This entry collects 17 crystals of space group P2_1/m. For each one I list the bulk modulus, formation energy and shear modulus, calculated in the unnamed code at the PBE level.

```
crystal	bulk modulus (GPa)	formation energy (eV/atom)	shear modulus (GPa)
Ti2NiPdSi2	169.4	-0.847	94
Ni3PdSi4	161.2	-0.492	74
Sb2Te2Se	14.1	-0.158	10
Ti2NiRuSi2	181.2	-0.814	86
Y2Si2O7	105.3	-3.215	59
Ti2CoNiSi2	177.7	-0.828	102
HfTi2N3	259.2	-1.675	167
BeAl2O4	156.4	-2.881	66
NiPd2IrGe2	163.5	-0.368	42
NiPdSi2	158.9	-0.502	66
Ba2Cd2BiAsF2	38.2	-1.795	19
WMoO6	106.0	-2.043	72
Ti2NiIrSi2	188.5	-0.904	98
BeAlGaO4	149.6	-2.461	57
ZrTa3C4	296.9	-0.751	202
Y2O3	136.3	-3.487	39
Sb2Te2S	11.6	-0.136	8
```

There is no clear trend linking the bulk modulus to the formation energy across these rows. The bulk modulus hardly separates BeAl2O4 from NiPdSi2 (156.4 GPa against 158.9 GPa), while the formation energy does: −2.881 eV/atom against −0.502 eV/atom.